### Results for crystals of space group Cmc2_1: band gap and effective electron mass

The table lists the band gap and effective electron mass of 6 crystals of space group Cmc2_1, calculated with LDA in SIESTA 5.4.2. Before these calculations, the structures were relaxed with PBEsol. The mean atomic mass comes from the formula, not from the calculations.

| crystal | band gap (eV) | electron mass (mₑ) | mean atomic mass (u) |
|---|---|---|---|
| Ba2YInSe5 | 1.0 | 0.190 | 97.03 |
| Sr2YInSe5 | 1.2 | 0.192 | 85.98 |
| YInPb2Se5 | 1.2 | 0.255 | 112.55 |
| Ca2YInSe5 | 1.3 | 0.213 | 75.42 |
| MgZn2O3 | 1.6 | 0.235 | 33.84 |
| BaSrSnO4 | 2.6 | 0.399 | 58.24 |

The effective electron mass of BaSrSnO4, 0.399 mₑ, is the largest in the table, and that of Ba2YInSe5, 0.190 mₑ, is the smallest. Where the band gap is larger, the effective electron mass is mostly larger too.

A counterexample is Ca2YInSe5, whose band gap of 1.3 eV is larger than the 1.2 eV of YInPb2Se5, while its effective electron mass, 0.213 mₑ, is smaller than the 0.255 mₑ found for YInPb2Se5. In the series Ca2YInSe5 0.213 mₑ, Sr2YInSe5 0.192 mₑ, Ba2YInSe5 0.190 mₑ, one element descends its group and the effective electron mass declines steadily.

Measured band gaps are usually larger than those obtained with LDA.